**Table of crystals of space group R3m that contain lead: mean nearest-neighbour distance and band gap**

With optB88-vdW in CP2K 2026.2, the mean nearest-neighbour distance and band gap were calculated for 10 crystals of space group R3m that contain lead. The results are listed in the table.

| crystal | mean nearest-neighbour distance (Å) | band gap (eV) |
|---|---|---|
| SrPbSbI | 3.232 | 1.272 |
| PbIBr | 3.168 | 2.436 |
| SrPbAsI | 3.105 | 1.393 |
| SrPbPI | 3.050 | 1.558 |
| Ge4PbTe2Se3 | 2.831 | 0.611 |
| SiPb3 | 2.827 | 0.000 |
| ZrPbSe3 | 2.767 | 0.000 |
| ZrPbS3 | 2.636 | 0.000 |
| GePb4C5 | 2.201 | 0.000 |
| GePb6C7 | 2.051 | 0.000 |

The mean nearest-neighbour distance and the band gap tend to rise together. A larger mean nearest-neighbour distance is mostly found with a larger band gap. SrPbSbI is an exception. Its mean nearest-neighbour distance is larger than that of SrPbPI (3.232 Å against 3.050 Å). Yet its band gap, 1.272 eV, is smaller than that of SrPbPI, 1.558 eV. Averaged over the 4 crystals that contain iodine, the band gap is 1.665 eV. Averaged over the others, it is 0.102 eV.